### Data set: gap between filled and empty levels and distance to the site's neighbours of silicon-doped crystals

The table below gives calculated gap between filled and empty levels and distance to the site's neighbours for 8 silicon-doped crystals, obtained with r2SCAN+rVV10 as implemented in VASP.

<table>
<tr><th>crystal</th><th>crystal structure</th><th>defect</th><th>gap between filled and empty levels (eV)</th><th>mean distance to neighbours (Å)</th></tr>
<tr><td>BiSbTe3</td><td>–</td><td>Si-doped, sheet, cell of 30 atoms</td><td>0.00</td><td>2.82</td></tr>
<tr><td>WSe2</td><td>P6_3/mmc</td><td>Si-doped, cell of 24 atoms</td><td>0.28</td><td>2.40</td></tr>
<tr><td>BAs</td><td>P6_3/mmc</td><td>Si-doped, cell of 48 atoms</td><td>0.00</td><td>1.93</td></tr>
<tr><td>GeBi4Te7</td><td>P-3m1</td><td>Si-doped, cell of 36 atoms</td><td>0.00</td><td>2.99</td></tr>
<tr><td>BN</td><td>P-6m2</td><td>Si-doped, cell of 36 atoms</td><td>1.99</td><td>1.69</td></tr>
<tr><td>Lu4P2S3</td><td>P-6m2</td><td>Si-doped, cell of 27 atoms</td><td>0.00</td><td>3.08</td></tr>
<tr><td>InSe</td><td>R3m</td><td>Si-doped, cell of 28 atoms</td><td>0.21</td><td>2.55</td></tr>
<tr><td>BiSb3Se6</td><td>R3m</td><td>Si-doped, cell of 30 atoms</td><td>0.15</td><td>2.78</td></tr>
</table>

On the whole, gap between filled and empty levels and distance to the site's neighbours move in opposite directions: where the gap between filled and empty levels is larger, the distance to the site's neighbours tends to be smaller. The trend does not hold for Si-doped BiSb3Se6 and Si-doped BAs. Although Si-doped BiSb3Se6 has the larger gap between filled and empty levels of the two (0.15 eV versus 0.00 eV), its distance to the site's neighbours of 2.78 Å is larger than that of Si-doped BAs (1.93 Å).